For 18 crystals that contain tantalum, the Young's modulus and bulk modulus were calculated with SevenNet-l3i5+D3(BJ) using SevenNet, and the results are given in the following table. The column of mean atomic mass followed from the formula alone and was not part of the calculated results. Calculations of this type could not tell whether each of the crystals was possible to make, and a number of them existed only on paper.

```json
[
  {"crystal": "TaNbP2", "structure": "Imm2", "Young's modulus (GPa)": 263.1, "bulk modulus (GPa)": 198.30, "mean atomic mass (u)": 84.0},
  {"crystal": "TaAlPb2O6", "structure": "P4/mmm", "Young's modulus (GPa)": 252.3, "bulk modulus (GPa)": 179.17, "mean atomic mass (u)": 71.8},
  {"crystal": "Ba2TaAlO6", "structure": "P4/mmm", "Young's modulus (GPa)": 251.3, "bulk modulus (GPa)": 157.45, "mean atomic mass (u)": 57.9},
  {"crystal": "Sc2TaNbO8", "structure": "Cmmm", "Young's modulus (GPa)": 219.6, "bulk modulus (GPa)": 198.72, "mean atomic mass (u)": 41.0},
  {"crystal": "Rb3Ta3B2O12", "structure": "P-62m", "Young's modulus (GPa)": 189.6, "bulk modulus (GPa)": 158.54, "mean atomic mass (u)": 50.6},
  {"crystal": "LuYTa2O8", "structure": "C2", "Young's modulus (GPa)": 189.5, "bulk modulus (GPa)": 159.09, "mean atomic mass (u)": 62.8},
  {"crystal": "TaSbO5", "structure": "P2/m", "Young's modulus (GPa)": 170.7, "bulk modulus (GPa)": 156.17, "mean atomic mass (u)": 54.7},
  {"crystal": "LaYTa2O8", "structure": "P2", "Young's modulus (GPa)": 165.1, "bulk modulus (GPa)": 139.43, "mean atomic mass (u)": 59.8},
  {"crystal": "RbK2Ta3B2O12", "structure": "Amm2", "Young's modulus (GPa)": 163.6, "bulk modulus (GPa)": 155.25, "mean atomic mass (u)": 46.0},
  {"crystal": "TaCuO3", "structure": "R-3c", "Young's modulus (GPa)": 148.0, "bulk modulus (GPa)": 220.21, "mean atomic mass (u)": 58.5},
  {"crystal": "ScTaO4", "structure": "I-4m2", "Young's modulus (GPa)": 135.1, "bulk modulus (GPa)": 177.59, "mean atomic mass (u)": 48.3},
  {"crystal": "LaTaPb2O6", "structure": "C2/m", "Young's modulus (GPa)": 97.3, "bulk modulus (GPa)": 108.13, "mean atomic mass (u)": 83.0},
  {"crystal": "LaTaPb2O6", "structure": "R-3", "Young's modulus (GPa)": 93.6, "bulk modulus (GPa)": 101.04, "mean atomic mass (u)": 83.0},
  {"crystal": "Li2TaOF5", "structure": "P3_1", "Young's modulus (GPa)": 89.8, "bulk modulus (GPa)": 56.02, "mean atomic mass (u)": 34.0},
  {"crystal": "Ba2Sr3Ta2Nb2O15", "structure": "P3m1", "Young's modulus (GPa)": 78.9, "bulk modulus (GPa)": 122.46, "mean atomic mass (u)": 55.2},
  {"crystal": "ScTaCl8", "structure": "P2", "Young's modulus (GPa)": 17.5, "bulk modulus (GPa)": 11.94, "mean atomic mass (u)": 51.0},
  {"crystal": "YTaBr4Cl4", "structure": "P2", "Young's modulus (GPa)": 13.3, "bulk modulus (GPa)": 12.34, "mean atomic mass (u)": 73.1},
  {"crystal": "YTaBr7F", "structure": "P1", "Young's modulus (GPa)": 11.8, "bulk modulus (GPa)": 12.23, "mean atomic mass (u)": 84.8}
]
```

The bulk modulus and the Young's modulus generally rose together: a higher bulk modulus mostly went with a higher Young's modulus. This tendency did not hold for TaCuO3 and Ba2TaAlO6. Although TaCuO3 had the higher bulk modulus (220.21 GPa against 157.45 GPa), its Young's modulus of 148.0 GPa was lower than the 251.3 GPa of Ba2TaAlO6. The highest Young's modulus in the table was that of TaNbP2 (263.1 GPa), and the lowest was that of YTaBr7F (11.8 GPa).